# Mean nearest-neighbour distance and band gap across crystals of space group Cm

The mean nearest-neighbour distance and band gap in this table come from r2SCAN calculations in VASP and cover 7 crystals of space group Cm.

<table>
<tr><th>crystal</th><th>mean nearest-neighbour distance (Å)</th><th>band gap (eV)</th></tr>
<tr><td>Mg10Al3Tl</td><td>2.879</td><td>0.00</td></tr>
<tr><td>NiPd2Sn4</td><td>2.692</td><td>0.00</td></tr>
<tr><td>Al3CuAg</td><td>2.642</td><td>0.00</td></tr>
<tr><td>CdHgS2</td><td>2.553</td><td>0.65</td></tr>
<tr><td>Zr3W3C5</td><td>2.123</td><td>0.00</td></tr>
<tr><td>Al4In2As3N3</td><td>2.072</td><td>0.00</td></tr>
<tr><td>V3MoO8</td><td>1.815</td><td>0.00</td></tr>
</table>

Between band gap and mean nearest-neighbour distance there is no clear pattern in this table. Of all entries, Mg10Al3Tl has the largest mean nearest-neighbour distance, at 2.879 Å, and V3MoO8 has the smallest, at 1.815 Å.